Band gap and volume per atom of crystals of four elements

The table lists the band gap and volume per atom of 7 crystals of four elements. All values were calculated with LDA in GPAW 26.7.0.

| crystal | structure | band gap (eV) | volume per atom (Å³) |
|---|---|---|---|
| ScAlInN3 | I4mm | 0.60 | 10.558 |
| KNaH4N2 | Pm | 1.94 | 10.636 |
| Li2CuAgS2 | P-6m2 | 0.18 | 15.088 |
| Sc4NiPd3Sb4 | P-43m | 0.18 | 19.538 |
| AlGa3AsP3 | Cm | 1.34 | 20.617 |
| AlGaSbP | P3m1 | 0.00 | 23.959 |
| Hg7Te5SeS | Cm | 0.00 | 31.036 |

A larger volume per atom usually goes with a smaller band gap here. This is a tendency, not a strict rule. AlGa3AsP3 and Li2CuAgS2 do not fit the tendency. The volume per atom is 20.617 Å³ for AlGa3AsP3 and 15.088 Å³ for Li2CuAgS2. The band gap is 1.34 eV for AlGa3AsP3 and 0.18 eV for Li2CuAgS2, so the band gap of AlGa3AsP3 is larger. The volume per atom is largest for Hg7Te5SeS, with 31.036 Å³. It is smallest for ScAlInN3, with 10.558 Å³. A similar volume per atom does not mean a similar band gap. ScAlInN3 has 10.558 Å³ and 0.60 eV, while KNaH4N2 has 10.636 Å³ and 1.94 eV.

Whether each of these crystals can be made is not shown by the calculations. Some are known only in theory.